### Computed maximum atomic spin moment, degree of spin polarisation near the Fermi level, density of states near the Fermi level and Fermi velocity of crystals that contain aluminium

We calculated the maximum atomic spin moment, degree of spin polarisation near the Fermi level, density of states near the Fermi level and Fermi velocity of 7 crystals that contain aluminium. The method was PBE, and the program was Quantum ESPRESSO 7.5. The results fill the table below. A separate method, PBEsol, was used earlier to relax the crystal structures.

```
crystal,max. spin moment of an atom (μB),degree of spin polarisation (%),DOS within 0.2 eV of the Fermi level (states/eV per atom),mean Fermi velocity (×10⁵ m/s)
Al3Co (R-3m),0.600,22.0,0.48,5.164
TiAlCoRh (Pmmm),0.569,22.9,0.65,2.967
AlCo (R-3m),0.729,34.7,0.86,3.540
TiAlCoIr (Pmmm),0.860,45.1,0.49,3.140
AlCo (P3m1),1.380,48.2,0.89,2.449
AlCo2Ni (C2/m),1.382,62.8,1.24,2.210
MnAl (CsCl type),1.847,81.6,0.98,2.673
```

There is a clear trend. A higher degree of spin polarisation near the Fermi level tends to come with a larger maximum atomic spin moment. A few crystals may break it. TiAlCoRh and Al3Co go against the trend. The degree of spin polarisation near the Fermi level is 22.9 % for TiAlCoRh and 22.0 % for Al3Co. But the maximum atomic spin moment is 0.569 μB for TiAlCoRh and 0.600 μB for Al3Co, so it is smaller for TiAlCoRh. At the top for degree of spin polarisation near the Fermi level stands MnAl, with 81.6 %. At the bottom stands Al3Co, with 22.0 %.